**Table of Poisson's ratio and lattice parameter a: crystals with the half-Heusler structure**

I used VASP 6.6.1 with optB88-vdW to calculate the Poisson's ratio and lattice parameter a of the 6 crystals with the half-Heusler structure in this table.

```
crystal  Poisson's ratio   a (Å)
TaNiSi             0.338  5.6698
LiMgBi             0.225  6.8132
TiPtSi             0.324  5.9012
HfPtSi             0.328  6.1027
NbNiSi             0.331  5.6727
ZrPtSi             0.328  6.1391
```

LiMgBi has the largest lattice parameter a in the table, 6.8132 Å, and TaNiSi has the smallest lattice parameter a, 5.6698 Å. On the whole, the Poisson's ratio is lower where the lattice parameter a is larger. One pair that does not fit is ZrPtSi (lattice parameter a 6.1391 Å, Poisson's ratio 0.328) and TiPtSi (lattice parameter a 5.9012 Å, Poisson's ratio 0.324). The lattice parameter a of ZrPtSi is larger, and still its Poisson's ratio is higher. Going down the group in the series TiPtSi 5.9012 Å, ZrPtSi 6.1391 Å, HfPtSi 6.1027 Å, the lattice parameter a neither rises nor falls all the way.